# Point defects in crystals that contain phosphorus: calculated change in volume per atom and distance to the site's neighbours

The table gives the change in volume per atom and distance to the site's neighbours calculated for 13 point defects in crystals that contain phosphorus. The calculations were performed with VASP 6.6.1 at the PBE level.

| crystal | crystal structure | defect | change in volume (%) | mean distance to neighbours (Å) |
|---|---|---|---|---|
| Na3P | P6_3/mmc | Se-doped, cell of 24 atoms | 3.303 | 3.19 |
| Al3Ga3AsP5 | Pmm2 | Sn-doped, cell of 24 atoms | 3.239 | 2.62 |
| In4As3P | P-43m | Se-doped, cell of 32 atoms | 1.672 | 2.80 |
| In4AsP3 | Amm2 | Sb-doped, cell of 32 atoms | 1.554 | 2.78 |
| Li3P | P6_3/mmc | Se-doped, cell of 24 atoms | 1.342 | 2.72 |
| Al2InP3 | P3m1 | Ge-doped, cell of 24 atoms | 0.751 | 2.48 |
| Al2Ga2P3N | Pm | 8.33% S | 0.039 | 2.41 |
| Nb2AsP | Pc | Ta-doped, cell of 32 atoms | −0.029 | 2.59 |
| TaNbAsP | Pmm2 | 25% Ti | −0.171 | 2.55 |
| GaInP2 | P3m1 | Fe-doped, cell of 36 atoms | −0.517 | 2.37 |
| GaAlP2 | R3m | 14.3% Si | −0.958 | 2.30 |
| GaIn5As4P2 | Cm | Zn-doped, cell of 24 atoms | −2.532 | 2.46 |
| Al2PN | R3m | 25% Si | −3.270 | 1.77 |

Among the crystals considered, Se-doped Na3P has the largest distance to the site's neighbours, at 3.19 Å, while the smallest distance to the site's neighbours, 1.77 Å, is obtained for Al2PN with 25% Si. A larger distance to the site's neighbours is generally accompanied by a larger change in volume per atom, although the trend is not strict. A deviation is observed for Sb-doped In4AsP3 compared with Sn-doped Al3Ga3AsP5. Its distance to the site's neighbours is larger (2.78 Å against 2.62 Å), but its change in volume per atom (1.554 %) is smaller than that of Sn-doped Al3Ga3AsP5 (3.239 %). When the crystals are grouped, the 5 that contain aluminium show a mean distance to the site's neighbours of 2.32 Å, while the remainder show 2.68 Å. The distance to the site's neighbours of Sn-doped Al3Ga3AsP5 and Ta-doped Nb2AsP is almost the same (2.62 Å and 2.59 Å), but their change in volume per atom differs clearly (3.239 % and −0.029 %).